**Substitution energy and change in volume per atom computed for point defects in crystals that contain oxygen**

Calculations with PET-OMat-S in UPET 0.3.1 were carried out for 13 point defects in crystals that contain oxygen, and the resulting substitution energy and change in volume per atom are tabulated below.

\begin{tabular}{lrrrr}
\hline
crystal & crystal structure & defect & substitution energy (eV) & change in volume (\%) \\
\hline
ZrTiO4 & P2/c & Bi-doped, cell of 24 atoms & 7.559 & 5.05 \\
IrO2 & P4\_2/mnm & Ca-doped, cell of 24 atoms & -3.630 & 3.72 \\
Mg2ZnO3 & Immm & Ga-doped, cell of 30 atoms & 1.314 & 2.02 \\
Sc2GaInO6 & R3 & Sn-doped, cell of 40 atoms & 0.986 & 1.39 \\
Sc2O3 & C2/m & Sn-doped, cell of 30 atoms & 5.920 & 0.66 \\
CaAl2O4 & P2\_1/m & Na-doped, cell of 28 atoms & 4.230 & 0.60 \\
Sc2Ge2O7 & C2/m & Ga-doped, cell of 33 atoms & 1.366 & 0.28 \\
Ba2ZrSnO6 & P4/mmm & Sr-doped, cell of 30 atoms & 0.074 & -0.79 \\
ScIn3O6 & R3 & Ti-doped, cell of 40 atoms & 1.145 & -0.79 \\
TiO2 & Fd-3m & Ge-doped, cell of 24 atoms & 4.198 & -1.71 \\
La2O3 & P-3m1 & Zr-doped, cell of 30 atoms & 1.236 & -2.83 \\
InCuO2 & R-3m & Ge-doped, cell of 28 atoms & 0.854 & -2.95 \\
SiO2 & I-4 & B-doped, cell of 36 atoms & 3.465 & -5.37 \\
\hline
\end{tabular}

The substitution energy ranges from -3.630 eV for Ca-doped IrO2 to 7.559 eV for Bi-doped ZrTiO4. The substitution energy and the change in volume per atom do not appear to be related in any clear way here. The energies listed are for neutral defects. Atoms are taken as exchanged with the pure elements.